Computed effective electron mass, minimum direct gap and mean nearest-neighbour distance for a set of crystals that contain lithium

We begin with a table of 6 crystals that contain lithium. It shows the effective electron mass, minimum direct gap and mean nearest-neighbour distance of each crystal, calculated in VASP 6.6.1 with r2SCAN.

```
crystal         structure  electron mass (mₑ)  minimum direct gap (eV)  mean nearest-neighbour distance (Å)
LiAg7O4              R-3m               1.076                      0.7                                1.995
Li7TaAs4             C2/c               0.707                      2.1                                2.552
Cs3RbLi2In2F12        R3m               0.701                      6.3                                2.240
Li4IN                R-3m               0.391                      2.5                                2.159
Li2BiSbO6            P4/m               0.304                      1.1                                2.064
Li2NbBiO6           Fm-3m               0.272                      1.5                                2.144
```

Among these crystals, the mean nearest-neighbour distance is largest for Li7TaAs4 and smallest for LiAg7O4, with values of 2.552 Å and 1.995 Å respectively. The table suggests a connection between minimum direct gap and mean nearest-neighbour distance. Crystals with a larger minimum direct gap usually show a larger mean nearest-neighbour distance as well. Not every crystal fits this picture. For Cs3RbLi2In2F12 the minimum direct gap is 6.3 eV, which is larger than the 2.1 eV of Li7TaAs4, but for Li7TaAs4 the mean nearest-neighbour distance is 2.552 Å, and that of Cs3RbLi2In2F12, 2.240 Å, is smaller.